### Overview of the maximum zone-centre phonon frequency without LO shift, minimum direct gap, lattice parameter c and minimum optical phonon frequency of crystals with the wurtzite structure

This table gives the maximum zone-centre phonon frequency without LO shift, minimum direct gap, lattice parameter c and minimum optical phonon frequency of 11 crystals with the wurtzite structure. All values were calculated with PBE using GPAW.

| crystal | max. phonon at Γ, no LO shift (cm⁻¹) | minimum direct gap (eV) | c (Å) | min. optical phonon at Γ (cm⁻¹) |
|---|---|---|---|---|
| CuCl | 246.99 | 0.5 | 6.3396 | 35.18 |
| AlN | 706.08 | 4.0 | 5.0302 | 235.01 |
| BP | 797.90 | 2.7 | 5.3067 | 215.20 |
| ZnO | 507.64 | 0.7 | 5.2941 | 91.21 |
| AgCl | 191.20 | 1.3 | 6.9292 | 19.96 |
| BN | 1111.90 | 8.2 | 4.2223 | 472.51 |
| ZnS | 323.58 | 2.1 | 6.3015 | 70.12 |
| GaAs | 258.04 | 0.1 | 6.6988 | 55.07 |
| AlSb | 311.45 | 1.0 | 7.2160 | 47.77 |
| CdSe | 174.34 | 0.5 | 7.1451 | 34.64 |
| SnC | 619.26 | 0.8 | 5.8694 | 97.89 |

The smallest lattice parameter c in this set is that of BN (4.2223 Å), and the largest is that of AlSb (7.2160 Å). As a rule, though with some exceptions, I find a lower minimum optical phonon frequency for crystals whose lattice parameter c is larger. The tendency does not hold for AlSb and AgCl. The lattice parameter c of AlSb is larger (7.2160 Å, against 6.9292 Å for AgCl). Its minimum optical phonon frequency is higher (47.77 cm⁻¹, against 19.96 cm⁻¹).